## Computed outward shift of the neighbours and maximum shift of a host atom of point defects in crystals that contain niobium

The table lists 13 point defects in crystals that contain niobium with their outward shift of the neighbours and maximum shift of a host atom. We calculated these values with PBE, using GPAW.

| crystal | crystal structure | defect | mean outward shift of neighbours (Å) | max. shift of a host atom (Å) |
|---|---|---|---|---|
| NbGaC2 | P6_3mc | Ga vacancy, cell of 31 atoms | 0.317 | 0.7 |
| NbSF2 | P4/mmm | S vacancy, cell of 31 atoms | 0.176 | 0.2 |
| NbAs2 | C2/m | As-on-Nb antisite, cell of 36 atoms | 0.081 | 0.2 |
| HfTaNbC3 | P3m1 | Nb vacancy, cell of 23 atoms | 0.053 | 0.1 |
| TaNbP2 | Imm2 | P vacancy (next to 4 Nb and 2 Ta), cell of 35 atoms | 0.011 | 0.1 |
| TaNbO5 | Pmm2 | Nb-on-Ta antisite, cell of 28 atoms | -0.004 | 0.0 |
| TiNbC2 | R-3m | Ti-on-Nb antisite, cell of 28 atoms | -0.020 | 0.0 |
| NbP | I4_1md | Nb vacancy, cell of 35 atoms | -0.024 | 0.1 |
| Nb3Rh | Pm-3n | Nb vacancy, cell of 31 atoms | -0.027 | 0.2 |
| Ta3NbO10 | Amm2 | Ta vacancy (site 1 of 3), cell of 27 atoms | -0.028 | 0.2 |
| TaNb3P4 | Pmm2 | Ta vacancy, cell of 31 atoms | -0.042 | 0.1 |
| NbAl6Mo | P4/mmm | Al vacancy (next to 8 Al and 4 Nb), cell of 31 atoms | -0.046 | 0.1 |
| NbSe2 | – | Se-on-Nb antisite, sheet, cell of 36 atoms | -0.061 | 0.2 |

The outward shift of the neighbours spans from -0.061 Å for the Se-on-Nb antisite in NbSe2 to 0.317 Å for the Ga vacancy in NbGaC2. The table gives no clear link between the maximum shift of a host atom and the outward shift of the neighbours. The 3 crystals that contain carbon have a mean outward shift of the neighbours of 0.117 Å. The remaining crystals average 0.004 Å.